For 6 crystals that contain oxygen, the band gap and density were calculated with PBE+D3. The program used was CP2K. The table below shows the results.

| crystal | band gap (eV) | density (g/cm³) |
|---|---|---|
| Li2O (antifluorite) | 5.3 | 2.076 |
| KClO4 (F-43m) | 4.8 | 2.151 |
| NaCuO (P4/mmm) | 0.5 | 3.841 |
| GeO2 (P4_12_12) | 3.2 | 3.882 |
| Sr6GeSnO2 (Pmma) | 0.0 | 4.653 |
| ZnCdSn2O6 (R3) | 0.9 | 6.685 |

Among these crystals, the band gap ranges from 0.0 eV for Sr6GeSnO2 to 5.3 eV for Li2O. As a rule of thumb for this table, the higher the density, the smaller the band gap. Not every pair of crystals follows it. The tendency does not hold for GeO2 and NaCuO. For GeO2, the density is 3.882 g/cm³ and the band gap is 3.2 eV. For NaCuO, they are 3.841 g/cm³ and 0.5 eV. So GeO2 has the higher density but the larger band gap.